### Crystals that contain selenium: calculated Young's modulus and elastic constant C33

For 7 crystals that contain selenium, we calculated the Young's modulus and elastic constant C33 using PBE as implemented in CP2K, and the results are collected here.

| crystal | structure | Young's modulus (GPa) | C33 (GPa) |
|---|---|---|---|
| ZrSiSe | P4/nmm | 130.2 | 54 |
| CdHg2Se3 | P3m1 | 37.5 | 70 |
| Hg2SeS | P3m1 | 38.5 | 78 |
| Cd2HgSeS2 | P3m1 | 42.1 | 79 |
| Cd2SeS | P3m1 | 42.3 | 80 |
| Ge2TeSe | R-3m | 101.3 | 91 |
| Y4As2Se3 | P-6m2 | 57.1 | 111 |

In this table, the elastic constant C33 and the Young's modulus show no clear relation. Y4As2Se3 shows the highest elastic constant C33 in the table, at 111 GPa, while ZrSiSe shows the lowest, at 54 GPa.